# Density of states near the Fermi level, Fermi velocity and maximum atomic spin moment of crystals of two elements

Here we look at 13 crystals of two elements. Their density of states near the Fermi level, Fermi velocity and maximum atomic spin moment were calculated with r2SCAN in VASP 6.6.1 and are given in the table. The mean atomic mass simply follows from each formula and does not come from the calculations.

| crystal | DOS within 0.2 eV of the Fermi level (states/eV per atom) | mean atomic mass (u) | mean Fermi velocity (×10⁵ m/s) | max. spin moment of an atom (μB) |
|---|---|---|---|---|
| MnAl2 (fluorite) | 0.42 | 36.3 | 7.47 | 3.44 |
| MnZn (CsCl type) | 0.48 | 60.2 | 6.25 | 3.87 |
| MnAl (CsCl type) | 0.52 | 41.0 | 5.57 | 3.27 |
| MnGa (CsCl type) | 0.54 | 62.3 | 4.92 | 3.52 |
| FeNi (Pmma) | 0.55 | 57.3 | 4.68 | 3.00 |
| CoRh (CsCl type) | 0.66 | 80.9 | 5.14 | 2.28 |
| CoAs (wurtzite) | 0.71 | 66.9 | 3.04 | 1.04 |
| MnW3 (R-3m) | 0.75 | 151.6 | 4.18 | 2.58 |
| CoMo (CsCl type) | 0.77 | 77.4 | 5.07 | 1.82 |
| BeCo (CsCl type) | 0.87 | 34.0 | 3.74 | 0.48 |
| Co2Ni (CdI2 type) | 0.88 | 58.9 | 3.56 | 1.85 |
| CoRh2 (fluorite) | 1.01 | 88.3 | 3.65 | 2.29 |
| CoNi (CsCl type) | 1.12 | 58.8 | 3.68 | 1.98 |

The maximum atomic spin moment spans from 0.48 μB for BeCo to 3.87 μB for MnZn. On the whole, the density of states near the Fermi level goes down as the maximum atomic spin moment goes up: where the maximum atomic spin moment is larger, the density of states near the Fermi level tends to be lower. The tendency does not hold everywhere. Compare CoRh2 and CoAs: the maximum atomic spin moment is 2.29 μB for CoRh2 and 1.04 μB for CoAs, while the density of states near the Fermi level is 1.01 states/eV per atom for CoRh2 and 0.71 states/eV per atom for CoAs, so the density of states near the Fermi level of CoRh2 is higher. CoNi and BeCo are another exception: CoNi has the larger maximum atomic spin moment (1.98 μB against 0.48 μB), yet its density of states near the Fermi level is higher, at 1.12 states/eV per atom compared with 0.87 states/eV per atom.